Crystals that contain boron: computed volume per atom and density

PBE calculations with VASP 6.6.1 were performed for 10 crystals that contain boron, and the resulting volume per atom and density are given in the table. Mean atomic masses were obtained from the formulae rather than from the calculations.

| crystal | mean atomic mass (u) | volume per atom (Å³) | density (g/cm³) |
|---|---|---|---|
| TlB (Fd-3m) | 107.59 | 19.86 | 9.0 |
| Zr5Hf2B (P-3m1) | 102.99 | 21.43 | 8.0 |
| PdB3 (R-3m) | 34.71 | 9.13 | 6.3 |
| ScB2Sb3 (Cmmm) | 71.98 | 19.55 | 6.1 |
| CsB2P3 (P-3m1) | 41.24 | 17.25 | 4.0 |
| Sc2BP3 (P4/mmm) | 32.27 | 15.08 | 3.6 |
| Al3B2P (P-6m2) | 22.26 | 14.55 | 2.5 |
| SiB5 (C2/m) | 13.69 | 9.01 | 2.5 |
| Be3B2 (P-3m1) | 9.73 | 7.43 | 2.2 |
| Li3B (P6_3/mmc) | 7.91 | 11.86 | 1.1 |

A higher mean atomic mass is generally accompanied by a larger volume per atom, although the trend is not strict. An exception is provided by PdB3 and Al3B2P: PdB3 has the higher mean atomic mass (34.71 u against 22.26 u), yet its volume per atom is smaller (9.13 Å³ against 14.55 Å³).